## Crystals of three elements: mean nearest-neighbour distance, density and effective hole mass

The table below lists the mean nearest-neighbour distance, density and effective hole mass of 20 crystals of three elements, all calculated with r2SCAN in VASP.

| crystal | structure | mean nearest-neighbour distance (Å) | density (g/cm³) | hole mass (mₑ) |
|---|---|---|---|---|
| Mg2ZnO3 | P3m1 | 1.97 | 3.8 | 1.097 |
| In5As2P3 | Cm | 2.57 | 5.1 | 0.116 |
| BaAg2O2 | I4_1/amd | 2.18 | 6.9 | 0.664 |
| LiInC | half-Heusler | 2.33 | 5.7 | 0.101 |
| ZrHfO4 | R-3m | 2.18 | 8.5 | 0.710 |
| AlIn3P4 | Cm | 2.46 | 4.2 | 0.245 |
| HfRuTe | half-Heusler | 2.71 | 11.0 | 0.296 |
| Zr7P4O8 | P-1 | 2.20 | 4.8 | 1.152 |
| BaCO3 | R3m | 1.59 | 4.3 | 2.627 |
| GaAlSb2 | P3m1 | 2.66 | 4.8 | 0.125 |
| PtSnO4 | P2/m | 2.02 | 9.0 | 1.626 |
| SnSiO3 | R3m | 1.87 | 6.4 | 0.483 |
| Be4Te3Se | P-4m2 | 2.39 | 4.9 | 0.316 |
| LuSc3N4 | P-43m | 2.13 | 5.0 | 1.665 |
| La2Se2S | P-3m1 | 2.97 | 5.4 | 0.428 |
| Ce2HfO6 | P-3m1 | 2.24 | 8.2 | 1.885 |
| Al5GaSb6 | P3m1 | 2.67 | 4.4 | 0.169 |
| SiGe3O8 | C2/m | 1.82 | 5.8 | 1.291 |
| Si3CO8 | P3 | 1.51 | 2.4 | 1.725 |
| Ca2HfO4 | Pbam | 2.16 | 5.8 | 1.534 |

Crystals with a larger mean nearest-neighbour distance mostly have a smaller effective hole mass, though not in every case. Compare Ce2HfO6 and SnSiO3: Ce2HfO6 has a mean nearest-neighbour distance of 2.24 Å and SnSiO3 one of 1.87 Å, so Ce2HfO6 has the larger mean nearest-neighbour distance. Its effective hole mass is larger, though: 1.885 mₑ for Ce2HfO6, 0.483 mₑ for SnSiO3. The mean nearest-neighbour distance runs from 1.51 Å for Si3CO8 up to 2.97 Å for La2Se2S.